What this table holds is the density of states near the Fermi level and defect formation energy of 13 point defects in crystals that contain selenium. None of it is measured: every value comes from PBE+D3(BJ) calculations run in VASP.

```
crystal     crystal structure                                               defect  DOS within 0.4 eV of the Fermi level (states/eV per atom)  defect formation energy (eV)
ZrSeS                  P6_3mc                  Se-on-Zr antisite, cell of 24 atoms                                                      0.225                         4.669
Nb3VSe8                  P3m1           Nb vacancy (site 3 of 3), cell of 35 atoms                                                      0.645                         4.592
HfTaSe2S2                  Pm  S vacancy (next to 2 Hf and 1 Ta), cell of 23 atoms                                                      0.409                         3.892
NbWSe2S2                 P3m1           S vacancy (next to 3 Nb), cell of 23 atoms                                                      0.304                         3.087
PtSeS                   P-3m1                    Pt interstitial, cell of 25 atoms                                                      0.320                         2.109
Pt2TeSe2S                  Pm           Se vacancy (site 1 of 2), cell of 23 atoms                                                      0.360                         2.107
Pt2Se3S                 P-3m1           Se vacancy (site 2 of 3), cell of 35 atoms                                                      0.257                         1.833
TaSe2                P6_3/mmc           Ta vacancy (site 2 of 2), cell of 35 atoms                                                      0.529                         1.819
Sn4TeSe3S4               P3m1     Sn-on-S antisite (site 3 of 4), cell of 36 atoms                                                      0.291                         1.515
Sn2TeSeS2                P3m1                     S interstitial, cell of 25 atoms                                                      0.303                         0.186
ZrTi2Se5S                P3m1     S-on-Se antisite (site 4 of 5), cell of 36 atoms                                                      0.261                        -0.391
NbSe2                P6_3/mmc                    Nb interstitial, cell of 37 atoms                                                      0.567                        -0.596
HfPtSe3S                 P3m1                    Hf interstitial, cell of 25 atoms                                                      0.284                        -1.088
```

If you try to line up the densities of states near the Fermi level against the defect formation energies, no clear pattern comes out for these crystals. The 10 crystals that contain sulfur have a mean density of states near the Fermi level of 0.301 states/eV per atom, while the others average 0.580 states/eV per atom. Of all the crystals here, the density of states near the Fermi level is highest for the Nb vacancy in Nb3VSe8 (0.645 states/eV per atom) and lowest for the Se-on-Zr antisite in ZrSeS (0.225 states/eV per atom). The energies are for atoms exchanged with the pure elements, and the defects are neutral.